### Crystals of space group R32 that contain oxygen and their effective electron mass and band gap

Each row of the table is one of 7 crystals of space group R32 that contain oxygen. The columns give the effective electron mass and band gap. These are results of PBEsol calculations in VASP. Before these calculations, all structures were relaxed with PBE.

| crystal | electron mass (mₑ) | band gap (eV) |
|---|---|---|
| CdSnO3 | 0.1 | 0.3 |
| ZnSnO3 | 0.2 | 1.0 |
| AlInO3 | 0.2 | 2.3 |
| YAl2InO6 | 0.3 | 2.2 |
| SrHfAl2O6 | 0.6 | 3.6 |
| CaHfAl2O6 | 0.7 | 3.7 |
| HfAl2PbO6 | 0.9 | 2.3 |

- The effective electron mass ranges from 0.1 mₑ for CdSnO3 to 0.9 mₑ for HfAl2PbO6.
- Crystals with a larger effective electron mass mostly have a larger band gap as well.
- Compare YAl2InO6 with AlInO3. YAl2InO6 has an effective electron mass of 0.3 mₑ, AlInO3 one of 0.2 mₑ. Still, YAl2InO6 has a smaller band gap, with 2.2 eV against 2.3 eV.